Listed below are 10 crystals of space group Fmm2 together with their densities of states near the Fermi level. These quantities were computed with PBE, and the calculations were run in SIESTA. The calculations rest on crystal structures obtained beforehand by relaxation with PBEsol. The mean atomic mass requires no calculation of the crystal, since it is fixed by the chemical formula.

| crystal | DOS within 0.2 eV of the Fermi level (states/eV per atom) | mean atomic mass (u) |
|---|---|---|
| W4Mo3 | 0.53 | 146.2 |
| NbWMo | 0.48 | 124.2 |
| NbWMo5 | 0.53 | 108.1 |
| Nb3Co2Mo | 0.94 | 82.1 |
| WMo3N4 | 0.55 | 66.0 |
| Fe3CoNi | 0.75 | 57.0 |
| MnFeCo | 1.41 | 56.6 |
| Al3InCu2 | 0.35 | 53.8 |
| Fe2CoNiB2 | 0.90 | 41.8 |
| Si3C | 0.26 | 24.1 |

Of all the entries, MnFeCo shows the highest density of states near the Fermi level (1.41 states/eV per atom), while Si3C shows the lowest density of states near the Fermi level (0.26 states/eV per atom). No evident connection between the mean atomic mass and the density of states near the Fermi level can be discerned in these data. Among the crystals in the table, 4 contain cobalt. Their mean density of states near the Fermi level is 1.00 states/eV per atom, compared with 0.45 states/eV per atom for the remainder. Although the mean atomic mass of Fe3CoNi (57.0 u) is close to that of MnFeCo (56.6 u), the two crystals differ markedly in density of states near the Fermi level: 0.75 states/eV per atom against 1.41 states/eV per atom.